Using the unnamed code with PBEsol, we calculated the substitution energy and maximum atomic spin moment of 11 carbon-doped crystals. The table summarises these values.

```
crystal     crystal structure                            defect  substitution energy (eV)  max. spin moment of an atom (μB)
Fe2B                   I4/mcm         C-doped, cell of 24 atoms                     1.737                             1.712
CrW2MoN4                   Cm         C-doped, cell of 24 atoms                     0.398                             0.659
Mg3N2                P6_3/mmc         C-doped, cell of 70 atoms                     4.573                             0.456
Si3N4                  P6_3/m         C-doped, cell of 28 atoms                     3.817                             0.356
AlN               zinc blende         C-doped, cell of 54 atoms                     5.074                             0.328
TiSi2Ge3N8                 Pm         C-doped, cell of 42 atoms                     3.592                             0.323
Ge2SnN4                  Imma         C-doped, cell of 28 atoms                     2.939                             0.298
InAlN2                     Cm         C-doped, cell of 36 atoms                     4.033                             0.297
YScInN3                  I4mm         C-doped, cell of 30 atoms                     3.377                             0.287
Al2InN3                    Cm         C-doped, cell of 36 atoms                     4.319                             0.286
BAs                         –  C-doped, sheet, cell of 32 atoms                     0.678                             0.015
```

For this set of crystals, the substitution energy and the maximum atomic spin moment vary without any clear link between them.

All defects considered here are neutral. Their energies are given for atoms exchanged with the pure elements.